# Table of density, mean nearest-neighbour distance and formation energy for crystals that contain tin

Values of density, mean nearest-neighbour distance and formation energy are given for 8 crystals that contain tin. They were obtained from PBE calculations run in VASP 6.6.1. The mean atomic mass is not a calculated result. It follows from the chemical formula.

| crystal | density (g/cm³) | mean nearest-neighbour distance (Å) | mean atomic mass (u) | formation energy (eV/atom) |
|---|---|---|---|---|
| InAu2PdSn (P3m1) | 11.27 | 2.77 | 146.78 | -0.2162 |
| Cd3Pt3Sn2 (Pmm2) | 11.15 | 2.74 | 144.99 | -0.1640 |
| AgSn2 (R-3m) | 7.83 | 3.06 | 115.10 | 0.0843 |
| In2NiSn (P4/mmm) | 7.90 | 2.86 | 101.76 | 0.0221 |
| NaCuSn (P6_3/mmc) | 5.58 | 2.87 | 68.42 | -0.0233 |
| HfSnO4 (I-4) | 3.37 | 1.94 | 60.20 | -2.3157 |
| Ge2SnS3 (P-3m1) | 4.61 | 2.76 | 60.02 | -0.2565 |
| SrCaSn2O6 (Fm-3m) | 5.60 | 2.21 | 46.11 | -2.1216 |

The table shows a broad positive relation between mean nearest-neighbour distance and formation energy: a larger mean nearest-neighbour distance usually accompanies a higher formation energy. Counter to this, InAu2PdSn combines a larger mean nearest-neighbour distance than Cd3Pt3Sn2 (2.77 Å against 2.74 Å) with a lower formation energy (-0.2162 eV/atom against -0.1640 eV/atom). AgSn2 has the highest formation energy in the table, 0.0843 eV/atom. The lowest is that of HfSnO4, -2.3157 eV/atom.